Mean nearest-neighbour distance, maximum atomic spin moment and density in crystals that contain manganese

The table below lists 15 crystals that contain manganese. For each crystal it gives the mean nearest-neighbour distance, maximum atomic spin moment and density. All values were calculated with PBE+D3(BJ) in VASP.

```
crystal	mean nearest-neighbour distance (Å)	max. spin moment of an atom (μB)	density (g/cm³)
MnI2 (P4/mmm)	2.7274	4.25	4.0
MnZnAsCl (Cm)	2.4244	4.22	4.1
MnBiSbTe4 (R3m)	2.9506	4.14	7.1
MnInBiTe4 (R3m)	2.9099	4.04	7.2
MnAlGaSe4 (R3m)	2.4424	4.02	4.8
MnGa2S4 (R3m)	2.3171	3.90	3.8
MgMnPCl (R3m)	2.4897	3.85	3.2
VMn3O8 (R-3m)	1.9203	2.89	4.3
MnO2 (Pnma)	1.8963	2.79	4.8
Mn2FeO6 (Cmce)	1.9031	2.78	4.4
MnO2 (Pnnm)	1.8887	2.73	5.1
MnFeTeSe (Pmm2)	2.4305	2.16	6.8
Mn4Te3Se (P4mm)	2.4864	1.68	7.0
NbMnS4 (P-6m2)	2.3704	1.27	4.5
VMnS4 (P-6m2)	2.2980	1.13	4.1
```

Does the mean nearest-neighbour distance depend on the density here? The table gives no clear sign of it.